For 10 point defects in crystals that contain lithium, the maximum atomic spin moment and maximum gap near the Fermi level were calculated with LAK using VASP 6.6.1, and the results are collected below. Lattice parameters and atomic positions were fixed at the values from an r2SCAN relaxation.

| crystal | crystal structure | defect | max. spin moment of an atom (μB) | max. gap near the Fermi level (eV) |
|---|---|---|---|---|
| Li2SiO3 | Cmc2_1 | Li vacancy, cell of 47 atoms | 0.21 | 5.984 |
| BaLiF3 | cubic perovskite | F interstitial, cell of 41 atoms | 0.45 | 5.281 |
| Li3BrCl2 | Immm | Te-doped, cell of 30 atoms | 0.44 | 3.817 |
| Li2S | antifluorite | Cd-doped, cell of 48 atoms | 0.25 | 3.202 |
| Li2TiO3 | C2/c | Li vacancy (site 2 of 2), cell of 35 atoms | 0.08 | 3.151 |
| LiTaO3 | R3c | Ba-doped, cell of 40 atoms | 0.60 | 2.566 |
| Li2PtH4 | I4/mmm | Li vacancy, cell of 27 atoms | 0.20 | 2.221 |
| LiHS | Pmc2_1 | Sb-doped, cell of 24 atoms | 0.32 | 1.641 |
| Li3N | P6/mmm | C-doped, cell of 32 atoms | 0.39 | 0.966 |
| Li4Nb3Mn3Te2O16 | Cm | Mn-on-Li antisite (site 4 of 4), cell of 28 atoms | 4.50 | 0.843 |

Within these crystals, the maximum atomic spin moment gives little guide to the maximum gap near the Fermi level. The maximum gap near the Fermi level is largest for the Li vacancy in Li2SiO3, at 5.984 eV, and smallest for the Mn-on-Li antisite in Li4Nb3Mn3Te2O16, at 0.843 eV.